Calculated volume per atom, elastic constant C44, Poisson's ratio and bulk modulus are given for 10 crystals that contain niobium. The calculations were done with PET-OMat-S in UPET.

```
crystal              volume per atom (Å³)  C44 (GPa)  Poisson's ratio  bulk modulus (GPa)
Nb3Al (Pm-3n)                      17.707         31           0.4037              143.65
NbSiC2 (P-4m2)                     12.493         31           0.3903              184.31
TaNbMo2 (Heusler)                  16.897         41           0.3787              217.02
NbRu2 (cubic Laves)                15.698        103           0.3491              249.26
NbGaCo2 (P4/mmm)                   13.095         97           0.3255              185.36
NbWSi2 (R-3m)                      16.477        112           0.3253              160.53
NbCo4W (F-43m)                     12.328        128           0.2807              226.85
Hf4NbCrN6 (P-3m1)                  11.044        171           0.2791              253.38
NbO (Pm-3m)                        12.903         99           0.2787              241.37
Nb2SiN3 (P-3m1)                     9.982        149           0.2715              280.44
```

The Poisson's ratio and the volume per atom tend to rise together. A higher Poisson's ratio is mostly found with a larger volume per atom. One exception is NbSiC2 compared with NbWSi2: NbSiC2 has the higher Poisson's ratio of the two (0.3903 against 0.3253), yet its volume per atom is smaller (12.493 Å³ against 16.477 Å³). The tendency is likewise broken by NbCo4W and NbO. For NbCo4W, a Poisson's ratio of 0.2807 is obtained. For NbO, 0.2787 is obtained. So NbCo4W has the higher Poisson's ratio. Its volume per atom of 12.328 Å³ is still smaller than that of NbO (12.903 Å³). Nearly equal Poisson's ratio does not mean equal volume per atom here. NbGaCo2 has 0.3255 and 13.095 Å³. NbWSi2 has 0.3253 and 16.477 Å³. Of all entries, the volume per atom of Nb3Al is largest (17.707 Å³). That of Nb2SiN3 is smallest (9.982 Å³).